## Table of lattice parameter c and electronic permittivity for crystals of space group P6_222

Here we list 8 crystals of space group P6_222 together with their lattice parameter c and electronic permittivity. The values are results of PBEsol calculations that we run in Quantum ESPRESSO 7.5.

```
crystal,c (Å),electronic relative permittivity
CdF2,7.3582,1.767
SnO2,6.5926,3.057
ZnF2,6.5672,1.788
MgF2,6.5314,1.519
TiO2,6.2705,3.642
SiO2,5.5521,2.379
BeF2,5.3551,1.763
CO2,4.6407,3.320
```

We find no clear link between lattice parameter c and electronic permittivity in these data.